Minimum direct gap and Young's modulus of crystals of three elements

Here we give the minimum direct gap and Young's modulus of 10 crystals of three elements. The values come from rev-vdW-DF2 calculations in CP2K 2026.2.

\begin{tabular}{lrr}
\hline
crystal & minimum direct gap (eV) & Young's modulus (GPa) \\
\hline
ZnSnS2 (R3m) & 1.0 & 37.64 \\
HfSnSe4 (P-3m1) & 0.9 & 50.34 \\
HfSiO4 (F-43m) & 4.4 & 59.22 \\
WSeS (R3m) & 1.7 & 93.25 \\
Al5As3P2 (R3m) & 2.1 & 108.60 \\
Al3AsP2 (I-4m2) & 1.9 & 112.59 \\
Li2PtO2 (Immm) & 1.9 & 117.49 \\
ScInN2 (P3m1) & 1.3 & 125.00 \\
SrZrO3 (cubic perovskite) & 3.6 & 237.50 \\
CaGeO3 (cubic perovskite) & 1.2 & 285.84 \\
\hline
\end{tabular}

- For these crystals, the minimum direct gap and the Young's modulus do not seem to be related.
- Group the crystals that contain oxygen. There are 4 of them, with a mean Young's modulus of 175.01 GPa. The others average 87.90 GPa.
- The Young's modulus ranges from 37.64 GPa for ZnSnS2 to 285.84 GPa for CaGeO3.